For 10 films that contain oxygen we calculated the ionisation energy, band gap and electron affinity with HSE06@PBE, using GPAW, and collected the results in the table below. All crystal structures were first relaxed with PBE, and the calculations were then done on those structures.

```
crystal         crystal structure    film  ionisation energy (eV)  band gap (eV)  electron affinity (eV)
In2Si2O7(110)                C2/m   5.2 Å                   8.624            3.7                    4.94
ZnWO4(010)                   P2/c  11.6 Å                   8.535            4.8                    3.70
AlGaO3(100)                  C2/m  11.9 Å                   8.506            4.8                    3.68
Al2O3(0001)                  R-3c  17.5 Å                   7.872            6.5                    1.40
Ga2O3(0001)                  R-3c   4.5 Å                   7.476            3.9                    3.58
Sr2ZrSnO6(100)               I4/m   8.7 Å                   7.253            4.2                    3.02
MgZnO2(010)                    Cm   5.0 Å                   7.073            3.8                    3.28
Mg3Zn2O5(010)                Immm   8.6 Å                   6.561            4.0                    2.53
Mg2ZnO3(010)                 C2/m  13.6 Å                   6.529            3.2                    3.31
MgSiO3(0001)                  R-3  18.3 Å                   6.513            5.6                    0.89
```

Of the crystals listed, In2Si2O7(110) has the largest electron affinity (4.94 eV) and MgSiO3(0001) the smallest (0.89 eV). Across the table, a larger electron affinity tends to go with a higher ionisation energy. Mg2ZnO3(010) and Al2O3(0001) go against this tendency. Mg2ZnO3(010) has the larger electron affinity of the two (3.31 eV against 1.40 eV), yet its ionisation energy (6.529 eV) is lower than that of Al2O3(0001) (7.872 eV).